# Calculated Fermi velocity and transverse speed of sound of crystals that contain lead

Calculations with PBEsol in SIESTA gave the Fermi velocity and transverse speed of sound listed here for 6 crystals that contain lead.

| crystal | structure | mean Fermi velocity (×10⁵ m/s) | transverse speed of sound (km/s) |
|---|---|---|---|
| ZnNi2Pb | Heusler | 5.73 | 1.642 |
| Pt3Pb | Cu3Au type | 2.81 | 1.735 |
| Li2LaPb | Heusler | 5.94 | 2.090 |
| TlPb | R-3m | 11.84 | 0.802 |
| Zn2PbBi | Pm | 10.17 | 1.461 |
| LiPb | CsCl type | 14.29 | 1.282 |

The transverse speed of sound ranged from 0.802 km/s for TlPb to 2.090 km/s for Li2LaPb. Crystals with a higher Fermi velocity mostly had a lower transverse speed of sound. This did not hold for Li2LaPb and ZnNi2Pb. Li2LaPb had a higher Fermi velocity (5.94 ×10⁵ m/s, against 5.73 ×10⁵ m/s for ZnNi2Pb), and yet its transverse speed of sound was higher: 2.090 km/s against 1.642 km/s.